## Computed values of band gaps for crystals of space group C222 that contain oxygen

SIESTA calculations at the WC level were carried out for 9 crystals of space group C222 that contain oxygen, and the resulting band gaps are tabulated below. The calculations were performed on structures previously relaxed at the r2SCAN level. Mean atomic masses are obtained from the formulas alone and were not calculated. The band gaps given by WC are, as a rule, smaller than the measured values.

```
crystal,band gap (eV),mean atomic mass (u)
HfW3O8,0.00,72
ScNb2VO8,0.00,34
Sn9Pb3O16,0.16,69
Ge3Sn9O16,1.31,55
ScNb2AlO8,1.80,32
ScNb2GaO8,1.97,36
HfTi3O8,2.22,38
HfSn3O8,2.30,55
Zr3HfO8,3.86,48
```

No systematic connection is found between the mean atomic mass and the band gap of the crystals listed.